For 8 crystals of two elements, the density and mean nearest-neighbour distance were calculated with PET-OMAD-S in UPET. The values are given below. Values of mean atomic mass follow directly from the chemical formula.

| crystal | structure | density (g/cm³) | mean nearest-neighbour distance (Å) | mean atomic mass (u) |
|---|---|---|---|---|
| In2Cd | antifluorite | 7.1 | 2.957 | 114.02 |
| SrAg | P4/mmm | 5.7 | 3.327 | 97.75 |
| Cu3Pt | Fm-3m | 12.9 | 2.525 | 96.43 |
| Ti2C | R-3m | 4.6 | 2.092 | 35.91 |
| SrLi3 | Fm-3m | 1.5 | 3.358 | 27.11 |
| BeS | wurtzite | 2.4 | 2.095 | 20.54 |
| CO2 | P6_422 | 3.0 | 1.387 | 14.67 |
| LiO | Pnma | 2.4 | 1.750 | 11.47 |

The density ranges from 1.5 g/cm³ for SrLi3 to 12.9 g/cm³ for Cu3Pt. Where the mean atomic mass is higher, the density is mostly higher too. SrLi3 and CO2 run against this. SrLi3 has the higher mean atomic mass (27.11 u against 14.67 u), but its density, 1.5 g/cm³, is lower than the 3.0 g/cm³ of CO2. SrLi3 has the heavier atoms but is the less dense of the two, because its atoms take up more room: a volume per atom of 29.1 Å³ against 8.1 Å³ for CO2. Density is the mean atomic mass divided by the volume per atom, so this accounts for the difference. A clear difference in the density (5.7 g/cm³ against 12.9 g/cm³) is found between SrAg and Cu3Pt, despite almost equal mean atomic masses (97.75 u against 96.43 u).